### Longitudinal speed of sound and elastic constant C13 across crystals that contain ruthenium

The table lists longitudinal speed of sound and elastic constant C13 for 13 crystals that contain ruthenium. All values were calculated with SevenNet-l3i5 in SevenNet.

| crystal | structure | longitudinal speed of sound (km/s) | C13 (GPa) |
|---|---|---|---|
| BaRuBi2 | I4/mmm | 2.786 | 31.12 |
| TaNb2Ru2W | P4mm | 4.347 | 182.91 |
| Ru4SiGe3 | R3 | 4.712 | 89.86 |
| Cu3Ru2 | R-3m | 4.885 | 109.81 |
| Ru4Si3Ge | R3 | 4.922 | 75.52 |
| TaRuPb2O6 | P4/mmm | 5.068 | 102.63 |
| CoRuSi4 | R-3m | 5.832 | 149.09 |
| Ni4Ru5 | I4/mmm | 5.883 | 249.32 |
| LiLaRu2O6 | P4/mmm | 5.917 | 142.49 |
| Al2RuBiO6 | R3 | 6.033 | 94.70 |
| Al5Ru | I4/mcm | 6.064 | 74.95 |
| NaLaRu2O6 | P4/mmm | 6.106 | 135.69 |
| Sr2HfRuO6 | P4/mmm | 6.421 | 95.27 |

Knowing the elastic constant C13 of a crystal here says little about its longitudinal speed of sound. No crystal here exceeds Ni4Ru5 in elastic constant C13, at 249.32 GPa. None falls below BaRuBi2, at 31.12 GPa.